Calculated with r2SCAN in VASP, the distance to the site's neighbours and density of states near the Fermi level of 13 point defects in crystals that contain nitrogen are collected in the table below.

\begin{tabular}{lrrrr}
\hline
crystal & crystal structure & defect & mean distance to neighbours (Å) & DOS within 0.4 eV of the Fermi level (states/eV per atom) \\
\hline
ZrTi3N4 & Pm-3m & V-doped, cell of 32 atoms & 2.1005 & 0.42 \\
ZrTiN2 & R-3m & W-doped, cell of 28 atoms & 2.2088 & 0.40 \\
YIn3N4 & Pm-3m & 25\% C & 2.3828 & 0.36 \\
Cu2NF & P-4m2 & 25\% O & 2.0239 & 0.35 \\
ZrTiCN & P4/mmm & Nb-doped, cell of 32 atoms & 2.2804 & 0.32 \\
Ti2CN & I4\_1/amd & O-doped, cell of 32 atoms & 2.2086 & 0.30 \\
ZrHfN2 & P4/mmm & H-doped, cell of 32 atoms & 2.2504 & 0.29 \\
ZrHf6N7 & C2/m & 14.3\% C & 2.2531 & 0.26 \\
HfN & rock salt & 3.7\% Cd & 2.3361 & 0.26 \\
ScZr2InN4 & R3m & Cd-doped, cell of 32 atoms & 2.4061 & 0.18 \\
TiMoN2 & P-6 & 11.1\% Nb & 2.1490 & 0.16 \\
HfWN2 & P-6 & 16.7\% Mo & 2.0220 & 0.15 \\
Na3N & P6/mmm & 12.5\% O & 2.5055 & 0.08 \\
\hline
\end{tabular}

Of all entries, Na3N with 12.5% O has the largest distance to the site's neighbours, at 2.5055 Å, and HfWN2 with 16.7% Mo the smallest, at 2.0220 Å. In these data, density of states near the Fermi level and distance to the site's neighbours do not appear to be related in any clear way.